Below are net spin moments per atom of 9 crystals that contain germanium. The values come from r2SCAN calculations run in VASP 6.6.1. These calculations start from structures relaxed with PBE+U. Mean atomic mass is not a calculated result. It follows from the formula.

| crystal | net moment per atom (μB) | mean atomic mass (u) |
|---|---|---|
| NaVGeO5 (C2/c) | 0.00 | 28 |
| ScVGe2O7 (Cmme) | 0.00 | 32 |
| KNiGeO4 (Cc) | 0.00 | 33 |
| Y2FeGe4O12 (P-1) | 0.21 | 38 |
| RbVGeO4 (Pna2_1) | 0.29 | 39 |
| Sr3MnGe2O9 (C2/c) | 0.20 | 40 |
| LaNiGe2O7 (Cmme) | 0.27 | 41 |
| Cs2FeGe2O6 (C222_1) | 0.36 | 51 |
| Cs6FeGe2O8 (P-1) | 0.23 | 66 |

As a rule, the mean atomic mass is higher in crystals whose net spin moment per atom is larger. The tendency does not hold for RbVGeO4 and Cs6FeGe2O8. Despite a larger net spin moment per atom (0.29 μB against 0.23 μB), RbVGeO4 has a lower mean atomic mass, 39 u against 66 u.